Crystals that contain titanium and their calculated product of resistivity and mean free path, Drude plasma energy, volume per atom and formation energy

The following table reports calculated product of resistivity and mean free path, Drude plasma energy, volume per atom and formation energy for 6 crystals that contain titanium. The calculations were made with PBEsol, and VASP 6.6.1 was used throughout.

| crystal | structure | resistivity × mean free path (×10⁻¹⁶ Ω m²) | Drude plasma energy (eV) | volume per atom (Å³) | formation energy (eV/atom) |
|---|---|---|---|---|---|
| TiW2CN2 | Cm | 72.23 | 1.7 | 9.920 | -0.89 |
| TiCoCuAg | P4mm | 11.36 | 3.7 | 13.469 | -0.05 |
| TiAgIr2 | P4/mmm | 10.04 | 4.3 | 14.629 | -0.31 |
| TiTaRe2 | P4mm | 9.94 | 5.9 | 15.383 | -0.21 |
| TiTaW2 | Cmm2 | 6.71 | 6.0 | 16.229 | 0.00 |
| TiTaCu2 | Pmmm | 6.61 | 6.1 | 14.110 | 0.03 |

The volume per atom generally increases with the Drude plasma energy. Where the Drude plasma energy is higher, the volume per atom is for the most part larger too. An exception is found in TiTaCu2 and TiTaRe2. The Drude plasma energy of TiTaCu2 is higher (6.1 eV against 5.9 eV), but its volume per atom, at 14.110 Å³, is smaller than that of TiTaRe2, at 15.383 Å³. The 3 crystals that contain tantalum have a mean volume per atom of 15.241 Å³, while the remaining crystals have a mean of 12.673 Å³.